### Results for crystals that contain oxygen: net spin moment per atom and band gap on the k-point mesh

Using VASP with r2SCAN, we obtained the net spin moment per atom and band gap on the k-point mesh of 12 crystals that contain oxygen, listed in the table below. Structures used here come from earlier relaxations with PBE+U. Gaps under 0.1 eV are given as zero. The mean atomic mass listed here is derived from the formula rather than calculated.

| crystal | net moment per atom (μB) | gap on the k-point mesh (eV) | mean atomic mass (u) |
|---|---|---|---|
| KFeSi2O6 (C2/c) | 0.0 | 2.2 | 24.71 |
| Ca2FeSi2O7 (P-42_1m) | 0.0 | 0.8 | 25.35 |
| Ca2CoSi2O7 (P-42_1m) | 0.0 | 2.5 | 25.60 |
| RbNa7Co2O6 (C2/m) | 0.0 | 1.0 | 28.77 |
| KV3Ge2O9 (P6_3/mmc) | 0.4 | 0.5 | 32.08 |
| Ni2CuO4 (spinel) | 0.1 | 0.0 | 34.99 |
| SrMnGe2O7 (Cmcm) | 0.0 | 1.1 | 36.35 |
| BaMn2Co2O8 (C2/m) | 0.0 | 0.8 | 37.93 |
| VMnAgO4 (Pnma) | 0.0 | 1.8 | 39.68 |
| Rb2V2O3F2 (C2/m) | 0.0 | 1.1 | 39.87 |
| Ba2LuMn3O7 (Pmmm) | 1.0 | 0.0 | 55.88 |
| Lu3CrPbO8 (Cmcm) | 0.1 | 0.0 | 70.16 |

Crystals that contain silicon (3 in the table) reach a mean band gap on the k-point mesh of 1.8 eV, compared with 0.7 eV for the rest. The table shows a tendency for the net spin moment per atom to drop as the band gap on the k-point mesh rises. Compare KV3Ge2O9 and Ni2CuO4: the band gap on the k-point mesh is 0.5 eV for KV3Ge2O9 and 0.0 eV for Ni2CuO4, while the net spin moment per atom is 0.4 μB and 0.1 μB. Against the tendency, the net spin moment per atom of KV3Ge2O9 is larger.

A calculation of this kind does not establish that a crystal can be made. Several of the crystals listed exist only on paper.